## Calculated band gaps for crystals of space group Cc

This table covers 6 crystals of space group Cc. Their band gaps were calculated in VASP at the r2SCAN level. Prior to these calculations, each structure was relaxed using LDA. Mean atomic mass is set by the formula alone and is not a calculated quantity.

| crystal | mean atomic mass (u) | band gap (eV) |
|---|---|---|
| GaIn2P3 | 65.4 | 1.60 |
| GeSeS | 61.2 | 1.91 |
| Pd4Ge2SnPb | 112.1 | 0.00 |
| Li2SeO3 | 23.5 | 4.08 |
| Li2SO3 | 15.7 | 5.37 |
| Li2TeO3 | 31.6 | 3.07 |

In this set, the band gap is largest for Li2SO3 (5.37 eV) and smallest for Pd4Ge2SnPb (0.00 eV). The order by band gap is the order by mean atomic mass turned around, entry for entry. The series Li2SO3 5.37 eV, Li2SeO3 4.08 eV, Li2TeO3 3.07 eV shows the band gap going down at each step down the group.